Table of density of states near the Fermi level and defect formation energy, point defects in crystals that contain sulfur

The table lists density of states near the Fermi level and defect formation energy for 12 point defects in crystals that contain sulfur. All values were calculated with PBE+D3(BJ) in GPAW.

| crystal | crystal structure | defect | DOS within 0.4 eV of the Fermi level (states/eV per atom) | defect formation energy (eV) |
|---|---|---|---|---|
| NbVS4 | P-6m2 | S vacancy (next to 3 V), cell of 23 atoms | 0.60 | 1.979 |
| Nb2SeS3 | P3m1 | S vacancy (site 3 of 3), cell of 23 atoms | 0.58 | 2.857 |
| TiTaSnS6 | P3m1 | Ti interstitial, cell of 37 atoms | 0.45 | -1.893 |
| NbWS4 | P-6m2 | S vacancy (next to 3 W), cell of 23 atoms | 0.42 | 3.820 |
| TaMoSe2S2 | P-6m2 | Ta-on-Se antisite, −3% biaxial strain in the (0001) plane, cell of 24 atoms | 0.31 | 2.007 |
| TaPtSe2S2 | P-3m1 | O interstitial, cell of 25 atoms | 0.30 | -0.137 |
| TaWSe3S | P3m1 | Cu interstitial, cell of 25 atoms | 0.28 | 0.586 |
| NbMo2Se3S3 | P3m1 | S vacancy (site 1 of 3), cell of 35 atoms | 0.25 | 3.182 |
| TaNbW2S8 | Imm2 | S vacancy (site 2 of 4), cell of 23 atoms | 0.25 | 2.975 |
| NbW3SeS7 | Pm | S vacancy (site 7 of 7), cell of 23 atoms | 0.21 | 3.184 |
| Ta2PdS6 | C2/m | Pd-on-Ta antisite, cell of 27 atoms | 0.20 | 4.456 |
| Pt3SeS5 | P3m1 | S-on-Se antisite, cell of 36 atoms | 0.15 | -0.237 |

The Pd-on-Ta antisite in Ta2PdS6 has the highest defect formation energy in the table, 4.456 eV. The lowest defect formation energy belongs to the Ti interstitial in TiTaSnS6, with -1.893 eV. In this table, the defect formation energy does not follow the density of states near the Fermi level in any clear way. Defect energies are given for neutral defects. Atoms are exchanged with the pure elements.